# Effective electron mass and minimum direct gap of crystals that contain magnesium

This table holds effective electron mass and minimum direct gap for 7 crystals that contain magnesium. The values come from rSCAN calculations in VASP 6.6.1. Structure relaxation was done separately, with PBEsol. No calculation enters the mean atomic mass, which follows from the formula.

```
crystal	mean atomic mass (u)	electron mass (mₑ)	minimum direct gap (eV)
CaMgTi2O6 (Imm2)	26	0.96	2.8
MgCdSn2O6 (R3)	47	0.25	2.4
Mg2SeS (R3m)	40	0.25	3.3
MgZn4Se2S3 (R3m)	54	0.19	2.3
Mg2Cd4Se3S3 (P3m1)	69	0.18	1.7
MgGeN2 (R3m)	31	0.15	0.6
MgZn2Cd2Te5 (Imm2)	102	0.12	1.6
```

The largest minimum direct gap belongs to Mg2SeS, the smallest to MgGeN2. As a rule, a larger effective electron mass goes with a larger minimum direct gap in this table. CaMgTi2O6 runs against this: its effective electron mass is larger than that of Mg2SeS (0.96 mₑ against 0.25 mₑ), but its minimum direct gap is smaller (2.8 eV against 3.3 eV).